### Band gaps of crystals that contain oxygen

For 7 crystals that contain oxygen, band gaps as calculated with PBE0 using the unnamed plane-wave code. Crystal structures relaxed with r2SCAN+rVV10 before these calculations. Mean atomic mass follows from the formula, not from the calculations.

```json
[
  {"crystal": "Y2Ge2O5 (P-3m1)", "band gap (eV)": 1.9, "mean atomic mass (u)": 44.79},
  {"crystal": "Ca2TaBiO6 (Pmm2)", "band gap (eV)": 3.1, "mean atomic mass (u)": 56.61},
  {"crystal": "Sr2TaBiO6 (Pmm2)", "band gap (eV)": 3.4, "mean atomic mass (u)": 66.12},
  {"crystal": "In2Ge2O5 (P-3m1)", "band gap (eV)": 1.7, "mean atomic mass (u)": 50.54},
  {"crystal": "Ga2Ge2O5 (P-3m1)", "band gap (eV)": 1.8, "mean atomic mass (u)": 40.52},
  {"crystal": "TaSn2BiO6 (Pmm2)", "band gap (eV)": 3.1, "mean atomic mass (u)": 72.33},
  {"crystal": "NiIClO8 (R3)", "band gap (eV)": 4.6, "mean atomic mass (u)": 31.73}
]
```

In this table, mean atomic mass does not follow band gap in any clear way. Mean band gap: 1.8 eV for the 3 crystals that contain germanium, 3.5 eV for the rest. Band gap ranges from 1.7 eV for In2Ge2O5 to 4.6 eV for NiIClO8.